The table below lists the basal-plane Drude plasma energy, electron mean free path at 300 K, c-axis phonon-limited resistivity at 300 K and density of states near the Fermi level of 6 crystals of space group I4_1md, all calculated with PBEsol in the unnamed code.

```
crystal	basal-plane Drude plasma energy (eV)	electron mean free path at 300 K (nm)	c-axis phonon-limited resistivity at 300 K (μΩ cm)	DOS within 0.2 eV of the Fermi level (states/eV per atom)
TiMoN	3.51	1.56	170	0.82
ZrMoC	2.99	2.50	123	0.58
TiMoC	3.29	2.17	101	0.68
TiWN	3.80	3.83	54	0.56
VMoN	3.46	5.06	31	0.47
WMoC	4.95	5.92	24	0.40
```

The density of states near the Fermi level ranges from 0.40 states/eV per atom for WMoC to 0.82 states/eV per atom for TiMoN. The order by electron mean free path at 300 K is the order by density of states near the Fermi level turned around. If we take only the 3 crystals that contain titanium, we find a mean density of states near the Fermi level of 0.69 states/eV per atom, compared with 0.48 states/eV per atom for all others.